For 10 crystals with the zinc-blende structure, the band gaps given here were obtained from calculations with SCAN, performed in VASP. The atomic positions and cell shapes were taken from earlier relaxations carried out with PBEsol. The mean atomic mass follows from the formula of each compound and is included for reference, not as a calculated result.

```
crystal  mean atomic mass (u)  band gap (eV)
GaN                        42          2.063
GaP                        50          1.811
SiC                        20          1.713
ZnTe                       96          1.694
BP                         21          1.524
CdSe                       96          0.962
GaAs                       72          0.574
PtSe                      137          0.000
InSb                      118          0.000
PdSe                       93          0.000
```

For the crystals GaN 2.063 eV, GaP 1.811 eV, GaAs 0.574 eV, related by substitution of one element down a group of the periodic table, each step brings a decrease in the band gap. As a rule, though with some deviations, the crystals whose band gap is larger are those whose mean atomic mass is lower.

A counterexample is provided by ZnTe and GaAs. With a band gap of 1.694 eV, ZnTe exceeds the 0.574 eV of GaAs in this respect, yet its mean atomic mass is higher: 96 u, as opposed to 72 u for GaAs. Although the band gap of SiC (1.713 eV) is close to that of ZnTe (1.694 eV), the two crystals differ markedly in mean atomic mass: 20 u against 96 u. Taken as a group, the 3 crystals that contain selenium reach a mean band gap of 0.321 eV. The mean for the rest of the table is 1.340 eV.